### Calculated ionisation energy, surface energy, band gap and mean nearest-neighbour distance of films with (11-20) faces

This brief covers 9 films with (11-20) faces. Their ionisation energy, surface energy, band gap and mean nearest-neighbour distance, as listed in the table, were calculated with r2SCAN in VASP 6.6.1.

| crystal | crystal structure | film | ionisation energy (eV) | surface energy (J/m²) | band gap (eV) | mean nearest-neighbour distance (Å) |
|---|---|---|---|---|---|---|
| Ga3AlAs4(11-20) | P3m1 | 6.0 Å | 5.62 | 0.7 | 1.18 | 2.4306 |
| InP(11-20) | wurtzite | 8.3 Å | 5.61 | 0.6 | 1.86 | 2.5166 |
| AlInAs2(11-20) | P3m1 | 16.6 Å | 5.20 | 0.6 | 1.38 | 2.4924 |
| GaInAsN(11-20) | P3m1 | 3.8 Å | 5.54 | 0.5 | 2.09 | 2.0306 |
| MgTe(11-20) | wurtzite | 13.7 Å | 6.16 | 0.4 | 3.28 | 2.7561 |
| MgCdTe2(11-20) | R3m | 11.4 Å | 5.79 | 0.3 | 2.25 | 2.7706 |
| MgHg2Te2S(11-20) | P3m1 | 6.7 Å | 5.56 | 0.2 | 1.37 | 2.6026 |
| Cd2HgTe2Se(11-20) | P3m1 | 9.0 Å | 5.54 | 0.2 | 1.33 | 2.6983 |
| ScBN2(11-20) | P3m1 | 6.1 Å | 2.82 | -1.0 | 1.51 | 1.6131 |

Among the crystals listed, MgTe(11-20) has the highest ionisation energy (6.16 eV) and ScBN2(11-20) the lowest (2.82 eV). Mean nearest-neighbour distance and ionisation energy broadly go together in this set, with a larger mean nearest-neighbour distance usually matched by a higher ionisation energy. Cd2HgTe2Se(11-20) and Ga3AlAs4(11-20) run against this tendency. The mean nearest-neighbour distance of Cd2HgTe2Se(11-20) is larger (2.6983 Å against 2.4306 Å), yet its ionisation energy is lower (5.54 eV against 5.62 eV).